Record of density, volume per atom and density of states near the Fermi level for crystals of space group P6_3/mmc

Runs in SIESTA 5.4.2 with PBEsol gave the density, volume per atom and density of states near the Fermi level of the 7 crystals of space group P6_3/mmc listed in the table. The mean atomic mass in the table was not calculated in these runs. It follows from the formula.

| crystal | mean atomic mass (u) | density (g/cm³) | volume per atom (Å³) | DOS within 0.2 eV of the Fermi level (states/eV per atom) |
|---|---|---|---|---|
| NaIn2 | 84.21 | 5.363 | 26.07 | 0.3 |
| V2GaN | 46.40 | 6.711 | 11.48 | 0.8 |
| YCrGe3 | 71.76 | 6.753 | 17.64 | 0.4 |
| AgGeB | 63.77 | 7.090 | 14.94 | 0.1 |
| Zr2TeC | 80.51 | 7.518 | 17.78 | 0.2 |
| MgAg2Pb | 111.81 | 8.392 | 22.12 | 0.3 |
| InCoNi | 77.48 | 9.497 | 13.55 | 1.2 |

The volume per atom ranged from 11.48 Å³ for V2GaN up to 26.07 Å³ for NaIn2. The table showed a tendency for the mean atomic mass to be higher in crystals whose volume per atom was larger. One case ran the other way: NaIn2, with the larger volume per atom (26.07 Å³ against 22.12 Å³ for MgAg2Pb), had a mean atomic mass of 84.21 u, lower than the 111.81 u of MgAg2Pb.